How films that contain chlorine compare in minimum direct gap and electron affinity

What follows are the calculated minimum direct gap and electron affinity of 13 films that contain chlorine. The method was LDA, and the program was CP2K 2026.2. Before these calculations, the structures had already been relaxed with PBEsol.

| crystal | crystal structure | film | minimum direct gap (eV) | electron affinity (eV) |
|---|---|---|---|---|
| Ag5Br2Cl3(100) | Immm | 5.9 Å | 0.419 | 5.3 |
| Si3SnCl(100) | – | 13 Å, H-capped, Cl at the surface | 0.827 | 5.2 |
| Ca2SbCl(11-20) | P3m1 | 6.9 Å | 0.919 | 3.1 |
| Cu2BrCl(010) | Pmc2_1 | 13.2 Å | 0.987 | 4.4 |
| Al2Ga2SbP2Cl3(100) | – | 10 Å, Sb at the surface | 1.373 | 4.0 |
| Al2Ga2AsP2Cl3(100) | – | 10 Å, As at the surface | 1.469 | 4.3 |
| Al2Ga2P2NCl3(100) | – | 10 Å, N at the surface | 2.033 | 4.6 |
| Rb2TiCl6(111) | Fm-3m | 22.8 Å | 2.070 | 4.8 |
| NaAgCl2(110) | P4/mmm | 5.5 Å | 2.452 | 4.1 |
| KTlCl2(10-10) | P-3m1 | 11.2 Å | 3.439 | 2.9 |
| RbCl(001) | rock salt | 19.6 Å | 4.517 | 1.7 |
| K3Na2Cl5(010) | Immm | 12.1 Å | 4.774 | 1.7 |
| CsHClF(010) | Ima2 | 6.9 Å | 4.838 | 2.0 |

Crystals with a larger minimum direct gap tend to have a smaller electron affinity. Compare Rb2TiCl6(111) with Ca2SbCl(11-20). The minimum direct gap is 2.070 eV for Rb2TiCl6(111) and 0.919 eV for Ca2SbCl(11-20). The electron affinity is 4.8 eV for Rb2TiCl6(111) and 3.1 eV for Ca2SbCl(11-20). So Rb2TiCl6(111) has the larger minimum direct gap but the larger electron affinity. Of all the crystals here, CsHClF(010) has the largest minimum direct gap, at 4.838 eV. Ag5Br2Cl3(100) has the smallest, at 0.419 eV.